Results for point defects in crystals that contain magnesium: distance to the site's neighbours, maximum gap near the Fermi level and change in volume per atom

For 15 point defects in crystals that contain magnesium, the distance to the site's neighbours, maximum gap near the Fermi level and change in volume per atom were computed with the unnamed plane-wave code using PBEsol. The values are collected in the table below.

```
crystal	crystal structure	defect	mean distance to neighbours (Å)	max. gap near the Fermi level (eV)	change in volume (%)
Mg2ZnCdO4	P4/mmm	Cl-doped, cell of 32 atoms	2.44	0.22	5.781
MgO2	Pa-3	6.25% B	1.27	2.19	3.400
MgCu2GeTe4	I-42m	Cd-doped, cell of 32 atoms	2.79	0.33	2.790
MgAl2O4	Cmcm	2.5% S	2.20	4.41	2.685
MgCd2Se3	Cmc2_1	In-doped, cell of 24 atoms	2.69	0.79	2.172
Mg3Zn2O5	R-3m	F-doped, cell of 40 atoms	2.24	2.42	2.139
Mg2PN3	Cmc2_1	Sb-doped, cell of 72 atoms	1.95	3.04	2.088
BaMg2P2O8	R-3	25% As	1.70	4.51	1.992
MgZnO2	Pmc2_1	12.5% Ga	1.89	1.87	0.966
MgO	rock salt	Cr-doped, cell of 54 atoms	2.15	2.36	0.476
Mg2Pb4Se3S3	Cm	As-doped, cell of 24 atoms	2.93	0.22	0.003
MgZnCd2Te4	Amm2	Sb-doped, cell of 32 atoms	2.72	0.81	-0.114
MgZn4Te2Se3	Cm	6.67% As	2.39	1.18	-0.125
MgSiP2	I-42d	S-doped, cell of 40 atoms	2.30	1.15	-0.535
Mg2Zn3CdO6	Cm	Li-doped, cell of 36 atoms	1.97	1.24	-0.967
```

The table shows a general tendency for the distance to the site's neighbours to decrease with increasing maximum gap near the Fermi level, even if individual crystals depart from it. A comparison of MgAl2O4 with 2.5% S with MgO2 with 6.25% B runs the other way. With 4.41 eV against 2.19 eV, the maximum gap near the Fermi level of MgAl2O4 with 2.5% S is larger, while its distance to the site's neighbours, 2.20 Å against 1.27 Å, is larger. A further exception is provided by F-doped Mg3Zn2O5 and MgZnO2 with 12.5% Ga. Although F-doped Mg3Zn2O5 has the larger maximum gap near the Fermi level (2.42 eV against 1.87 eV), its distance to the site's neighbours is larger than that of MgZnO2 with 12.5% Ga (2.24 Å against 1.89 Å). Of the crystals listed, 8 contain oxygen. Their mean distance to the site's neighbours is 1.98 Å, against 2.54 Å for the remainder.